**Density of states near the Fermi level and work function of films that contain nitrogen**

SIESTA 5.4.2 calculations with revPBE gave the density of states near the Fermi level and work function of the 11 films that contain nitrogen in the table. Structures were relaxed beforehand with PBE.

| crystal | crystal structure | film | DOS within 0.2 eV of the Fermi level (states/eV per atom) | work function (eV) |
|---|---|---|---|---|
| Re2N(10-10) | P6_3/mmc | 7.4 Å | 0.62 | 4.98 |
| ZrHfN2(010) | C2/m | 8.1 Å | 0.56 | 2.62 |
| HfTi2CN2(110) | I4/mmm | 8.9 Å | 0.31 | 2.69 |
| NbN(11-20) | WC type | 5.9 Å | 0.64 | 3.46 |
| Nb2V2CN3(010) | Cm | 4.6 Å | 0.61 | 3.52 |
| ZrTi7N4(010) | Amm2 | 3.5 Å | 0.84 | 2.99 |
| VMnN2(11-20) | R-3m | 7.2 Å | 0.64 | 3.77 |
| ZrMoN2(11-20) | P-6m2 | 7.3 Å | 0.43 | 2.31 |
| HfN(001) | rock salt | 11.3 Å | 0.29 | 1.86 |
| ZrTiN2(100) | Pmmn | 7.7 Å | 0.41 | 2.70 |
| WN(11-20) | WC type | 4.3 Å | 0.68 | 4.01 |

Sorting by density of states near the Fermi level roughly sorts by work function as well, with larger work functions mostly among crystals of higher density of states near the Fermi level. The tendency fails for ZrTi7N4(010) compared with Re2N(10-10). Its density of states near the Fermi level is higher (0.84 states/eV per atom against 0.62 states/eV per atom), but its work function is smaller (2.99 eV against 4.98 eV). ZrTi7N4(010) has the highest density of states near the Fermi level in the table (0.84 states/eV per atom), and HfN(001) has the lowest density of states near the Fermi level (0.29 states/eV per atom).